Product of resistivity and mean free path, Drude plasma energy and formation energy of crystals of space group P4/nmm

Calculated product of resistivity and mean free path, Drude plasma energy and formation energy of 13 crystals of space group P4/nmm are given below. Method: r2SCAN. Program: unnamed code.

| crystal | resistivity × mean free path (×10⁻¹⁶ Ω m²) | Drude plasma energy (eV) | formation energy (eV/atom) |
|---|---|---|---|
| ScHfSb | 15.77 | 3.407 | -0.767 |
| TiVGe | 13.60 | 3.836 | -0.639 |
| TiCuW | 11.87 | 4.430 | -0.131 |
| LaRuC | 14.67 | 3.343 | -0.106 |
| CaGaO | 15.73 | 6.230 | -1.882 |
| TiCuMo | 11.64 | 4.604 | -0.170 |
| NbSiC | 6.15 | 8.347 | -0.114 |
| Cu2Ag | 8.40 | 8.176 | 0.179 |
| ScHfAl | 18.36 | 2.805 | -0.231 |
| NiPdGe | 27.55 | 3.401 | -0.439 |
| Ti2Pd | 10.52 | 3.664 | -0.333 |
| HfTiSi | 11.93 | 3.934 | -0.775 |
| AgMo | 9.29 | 5.543 | 0.450 |

As a tendency, Drude plasma energy is lower in crystals whose product of resistivity and mean free path is larger. One exception: CaGaO, with product of resistivity and mean free path 15.73 ×10⁻¹⁶ Ω m², has a Drude plasma energy of 6.230 eV, while Ti2Pd, with product of resistivity and mean free path 10.52 ×10⁻¹⁶ Ω m², has 3.664 eV. So CaGaO has the larger product of resistivity and mean free path but its Drude plasma energy is higher. The largest product of resistivity and mean free path belongs to NiPdGe, at 27.55 ×10⁻¹⁶ Ω m². The smallest belongs to NbSiC, at 6.15 ×10⁻¹⁶ Ω m².